### Computed change in volume per atom and density of states near the Fermi level of point defects in crystals that contain barium

This page collects 19 point defects in crystals that contain barium together with their change in volume per atom and density of states near the Fermi level, which we calculated with PBEsol using VASP 6.6.1.

```
crystal	crystal structure	defect	change in volume (%)	DOS within 0.4 eV of the Fermi level (states/eV per atom)
Ba2CuO3	Immm	S-doped, cell of 30 atoms	3.967	0.131
BaTaO3	R-3m	14.3% La, −2% biaxial strain in the (111) plane	3.829	0.205
Ba2TiRuO6	P4/mmm	8.33% H	1.230	0.332
BaHfAl6Ni4	P6/mmm	Pt-doped, cell of 36 atoms	1.082	0.581
BaPd2As2	P4/mmm	8.33% Sb	1.063	0.508
BaCuO2	Cmcm	6.25% N	0.528	0.293
Ba3Al2Si2	Immm	25% Ge	0.418	0.528
BaRh2As2	I4/mmm	10% Ru	0.157	0.595
Ba3ZnRu2O9	P-3m1	Rh-doped, cell of 30 atoms	0.127	0.610
BaPtSb	P-6m2	In-doped, cell of 24 atoms	-0.120	0.615
BaAlAgH6	F-43m	Ga-doped, cell of 36 atoms	-0.199	0.075
BaCu2As2	I4/mmm	Co-doped, cell of 25 atoms	-0.390	0.471
BaPd5	P6/mmm	K-doped, cell of 36 atoms	-0.527	0.887
BaRh2	cubic Laves	La-doped, cell of 24 atoms	-0.656	1.163
Ba2CoWO6	Fm-3m	8.33% N	-0.990	0.369
BaBiO3	C2/m	8.33% N	-1.226	0.136
BaSrBi6	P4/mmm	Lu-doped, cell of 32 atoms	-1.349	0.549
BaNi2P4	I4/mmm	La-doped, cell of 28 atoms	-1.374	0.347
BaCoO3	P6_3/mmc	16.7% Sr	-1.464	0.444
```

The highest density of states near the Fermi level in the table belongs to La-doped BaRh2 (1.163 states/eV per atom), and the lowest to Ga-doped BaAlAgH6 (0.075 states/eV per atom). The change in volume per atom does not follow the density of states near the Fermi level in any recognisable pattern across this set. Splitting the table helps here: the 8 crystals that contain oxygen reach a mean density of states near the Fermi level of 0.315 states/eV per atom, and the remaining ones 0.574 states/eV per atom.